**Table of mean nearest-neighbour distance, density and band gap for crystals that contain silicon**

Listed here are 9 crystals that contain silicon with their mean nearest-neighbour distance, density and band gap. These are calculated values, obtained with revPBE+D3(BJ) in CP2K 2026.2, not measurements.

| crystal | mean nearest-neighbour distance (Å) | density (g/cm³) | band gap (eV) |
|---|---|---|---|
| CaTl2Si2 (P4mm) | 2.83 | 5.86 | 0.000 |
| CaSi2Ge2 (P-3m1) | 2.56 | 4.01 | 0.000 |
| SiGe2C (P-4m2) | 2.14 | 4.75 | 0.000 |
| SiPbAs2 (R3m) | 2.44 | 5.85 | 0.000 |
| Si2GeSnO8 (Pmmm) | 1.83 | 5.53 | 2.056 |
| SiGeO4 (P321) | 1.67 | 2.77 | 3.752 |
| SiGeO4 (P6_3mc) | 1.63 | 2.39 | 4.050 |
| Si3N4 (P6_3/m) | 1.73 | 3.23 | 4.303 |
| Si2N2O (Cmc2_1) | 1.67 | 2.88 | 5.500 |

As a rule, crystals with a higher density also have a larger mean nearest-neighbour distance, though the tendency is not strict. Si2GeSnO8 and CaSi2Ge2 show an exception. The density is higher for Si2GeSnO8 (5.53 g/cm³, against 4.01 g/cm³ for CaSi2Ge2), yet the mean nearest-neighbour distance of Si2GeSnO8 is smaller: 1.83 Å against 2.56 Å. The largest mean nearest-neighbour distance in the table belongs to CaTl2Si2 (2.83 Å). The smallest mean nearest-neighbour distance belongs to SiGeO4 (P6_3mc) (1.63 Å).